# Calculated density, volume per atom and density of states near the Fermi level of crystals of space group Pm that contain germanium

The table lists the density, volume per atom and density of states near the Fermi level of 11 crystals of space group Pm that contain germanium. All values were calculated with AM05 in SIESTA.

| crystal | density (g/cm³) | volume per atom (Å³) | DOS within 0.2 eV of the Fermi level (states/eV per atom) |
|---|---|---|---|
| CoPt3SiGe3 | 12.3 | 15.01 | 0.312 |
| NiPd2PtGe4 | 10.2 | 15.35 | 0.298 |
| Ni2Pt2Si3Ge | 10.1 | 13.66 | 0.252 |
| Pd3PtSi2Ge2 | 9.7 | 15.36 | 0.290 |
| Ni3PtSi2Ge2 | 9.0 | 13.27 | 0.295 |
| CoPd3SiGe3 | 8.8 | 14.72 | 0.291 |
| Pd3RuSi2Ge2 | 8.7 | 14.80 | 0.275 |
| NiPd3Si2Ge2 | 8.2 | 14.58 | 0.304 |
| CoNi3SiGe3 | 7.9 | 12.67 | 0.298 |
| CoNi3Si2Ge2 | 7.3 | 12.35 | 0.290 |
| Co2Ni2Si3Ge | 6.8 | 11.90 | 0.363 |

Pd3PtSi2Ge2 has the largest volume per atom in the table, 15.36 Å³. The smallest volume per atom belongs to Co2Ni2Si3Ge, with 11.90 Å³. There is a trend. A higher density tends to go with a larger volume per atom. The trend has exceptions. One is Ni2Pt2Si3Ge. Its density is 10.1 g/cm³, above the 8.7 g/cm³ of Pd3RuSi2Ge2. But its volume per atom, 13.66 Å³, is smaller than the 14.80 Å³ of Pd3RuSi2Ge2. The density follows from two numbers: the mean atomic mass and the volume per atom. Take mass (u) over volume (Å³) and multiply by 1.6605 to obtain g/cm³.